**Table of mean nearest-neighbour distance and band gap for crystals that contain boron**

Below are 6 crystals that contain boron with their mean nearest-neighbour distance and band gap. All values were calculated with vdW-DF3-opt2 using Quantum ESPRESSO.

| crystal | structure | mean nearest-neighbour distance (Å) | band gap (eV) |
|---|---|---|---|
| TiB2 | I4_1/amd | 1.9460 | 0.0 |
| BP | rock salt | 2.1656 | 0.0 |
| AlBSbN | P3m1 | 1.8583 | 0.0 |
| B4AsN3 | P-43m | 1.6957 | 0.6 |
| ScBN2 | P3m1 | 1.6937 | 2.0 |
| BN | Fmm2 | 1.4494 | 3.3 |

On the whole, a larger band gap goes along with a smaller mean nearest-neighbour distance in this table. BP comes out on top for mean nearest-neighbour distance with 2.1656 Å, while BN sits at the bottom with 1.4494 Å.